## Refractive index, minimum direct gap, maximum zone-centre phonon frequency without LO shift and static permittivity across a set of crystals of four elements

The table below lists the refractive index, minimum direct gap, maximum zone-centre phonon frequency without LO shift and static permittivity of 12 crystals of four elements, all calculated with PBEsol in the unnamed plane-wave code.

| crystal | long-wavelength refractive index | minimum direct gap (eV) | max. phonon at Γ, no LO shift (cm⁻¹) | static relative permittivity |
|---|---|---|---|---|
| CuCSN (R3m) | 2.25 | 2.386 | 2161.50 | 6 |
| CsPH2O4 (P2_1) | 1.56 | 5.392 | 2526.68 | 7 |
| Mg2Zn2CdSe5 (Imm2) | 2.50 | 1.365 | 330.02 | 9 |
| Zn2BeSe2S (P3m1) | 2.57 | 1.885 | 528.09 | 10 |
| ZnAlGaSe4 (I-4) | 2.69 | 1.893 | 365.28 | 10 |
| YScSi2O7 (C2) | 1.86 | 4.939 | 1041.62 | 10 |
| Be2Cd2Te3Se (C2) | 2.85 | 1.542 | 478.18 | 11 |
| In2CdSiO6 (R-3) | 2.20 | 1.400 | 712.36 | 15 |
| Mg2SiGeO6 (C2/m) | 1.93 | 3.632 | 765.96 | 17 |
| La2MgGeO6 (R-3) | 2.19 | 4.515 | 706.25 | 28 |
| HfZn2SiO6 (R3) | 2.13 | 3.443 | 788.75 | 28 |
| Zr2HfTiO8 (I-42m) | 2.38 | 3.611 | 733.36 | 40 |

In most cases, the crystal with the higher refractive index has the smaller minimum direct gap. The tendency does not hold for ZnAlGaSe4 and In2CdSiO6. The refractive index of ZnAlGaSe4 is higher, 2.69 against 2.20, but its minimum direct gap, 1.893 eV, is larger than that of In2CdSiO6, 1.400 eV. One more exception: the refractive index is higher for Be2Cd2Te3Se (2.85) than for Mg2Zn2CdSe5 (2.50), but the minimum direct gap of Be2Cd2Te3Se, 1.542 eV, is larger than the 1.365 eV found for Mg2Zn2CdSe5.